I calculated the electron affinity and band gap of 10 films that contain silicon with HSE06 in the unnamed code and list the results in the table below. The geometries come from an earlier relaxation with PBEsol, not from the method used for the properties.

| crystal | crystal structure | film | electron affinity (eV) | band gap (eV) |
|---|---|---|---|---|
| CdCu2SiTe4(100) | I-42m | 12.2 Å | 4.696 | 1.025 |
| SiO2(100) | P4_12_12 | 7.5 Å | 1.768 | 7.579 |
| Si2Ge(11-20) | P3m1 | 5.8 Å, H-capped | 3.028 | 2.155 |
| SiC(10-10) | wurtzite | 13.3 Å, H-capped | 1.990 | 3.543 |
| Sc2TiSiO7(010) | Cm | 13.0 Å | 1.693 | 5.644 |
| Hg5Si2Ge3S5(11-20) | – | 9 Å, Si at the surface | 4.552 | 0.872 |
| Ti2Ni2SiGe(110) | – | 8 Å, Si at the surface | 3.706 | 0.431 |
| TiSiN2O(010) | Cc | 11.6 Å | 2.883 | 3.062 |
| HfSiC2(11-20) | – | 10 Å, Hf at the surface | 2.544 | 1.485 |
| Mg2SiSnN4(100) | I-4 | 11.8 Å | 5.127 | 0.580 |

Of all entries, SiO2(100) has the largest band gap (7.579 eV) and Ti2Ni2SiGe(110) the smallest (0.431 eV). Across the table, the electron affinity and the band gap broadly move in opposite directions. An exception: CdCu2SiTe4(100) has a larger electron affinity than Ti2Ni2SiGe(110) (4.696 eV against 3.706 eV), yet its band gap of 1.025 eV is larger than the 0.431 eV of Ti2Ni2SiGe(110).